Calculations with GLLB-SC in GPAW 26.7.0 supplied the effective electron mass and minimum direct gap shown here for 9 crystals of three elements. All crystal structures had been relaxed with PBE before these calculations. Values of mean atomic mass follow from the formula alone.

```
crystal	mean atomic mass (u)	electron mass (mₑ)	minimum direct gap (eV)
CdPbSe2 (R3m)	119	0.30	2.509
Sr2ClF3 (R3m)	45	0.54	10.664
Rb2SnBr6 (Fm-3m)	85	0.47	2.857
GaInN2 (Cm)	53	0.09	1.052
Na2CO3 (C2/m)	18	0.67	8.124
NbCuO3 (R-3c)	41	0.77	1.930
HfPtGe (half-Heusler)	149	0.81	1.437
AlBiO3 (R32)	57	0.67	2.682
NbNO (I4_1md)	41	0.54	3.008
```

Among all entries, HfPtGe shows the largest effective electron mass (0.81 mₑ) and GaInN2 the smallest (0.09 mₑ). No clear relation between mean atomic mass and effective electron mass appears in this table. Splitting the table, the 4 crystals that contain oxygen average 0.66 mₑ in effective electron mass, while the others average 0.44 mₑ.